The volume per atom and density given here for 17 crystals of space group P2/m were obtained by calculation, using PBE as implemented in the unnamed plane-wave code. The mean atomic mass in the table is not a result of the calculations. It follows directly from the chemical formula.

| crystal | mean atomic mass (u) | volume per atom (Å³) | density (g/cm³) |
|---|---|---|---|
| C | 12.0 | 9.43 | 2.1 |
| Ca2H5 | 12.2 | 19.36 | 1.0 |
| Al | 27.0 | 16.89 | 2.7 |
| Zn4HO4 | 36.3 | 11.47 | 5.3 |
| AlGeSbH2 | 44.7 | 17.26 | 4.3 |
| RuWO4 | 58.2 | 11.09 | 8.7 |
| SnH | 59.9 | 18.61 | 5.3 |
| TiPdSe4 | 78.4 | 24.43 | 5.3 |
| Se | 79.0 | 29.49 | 4.4 |
| GaBiSe4 | 99.1 | 27.88 | 5.9 |
| In8H | 102.2 | 25.57 | 6.6 |
| Hf3SnSe8 | 107.2 | 29.95 | 5.9 |
| Hf4O3 | 108.9 | 13.68 | 13.2 |
| Te | 127.6 | 32.89 | 6.4 |
| SrMgTa3Sb | 129.4 | 24.30 | 8.8 |
| BaHgI4 | 140.9 | 50.77 | 4.6 |
| Bi | 209.0 | 34.96 | 9.9 |

In most cases, a crystal whose mean atomic mass is higher also has a volume per atom that is larger, although there are exceptions. Hf4O3 and TiPdSe4 go against this tendency. The mean atomic mass of Hf4O3 (108.9 u) is higher than that of TiPdSe4 (78.4 u), yet its volume per atom (13.68 Å³) is smaller than the volume per atom of TiPdSe4 (24.43 Å³). If the table is split into the 3 crystals that contain oxygen and the rest, the mean volume per atom is 12.08 Å³ for the first group and 25.84 Å³ for the second. BaHgI4 has the largest volume per atom in this set, 50.77 Å³, while C has the smallest, 9.43 Å³.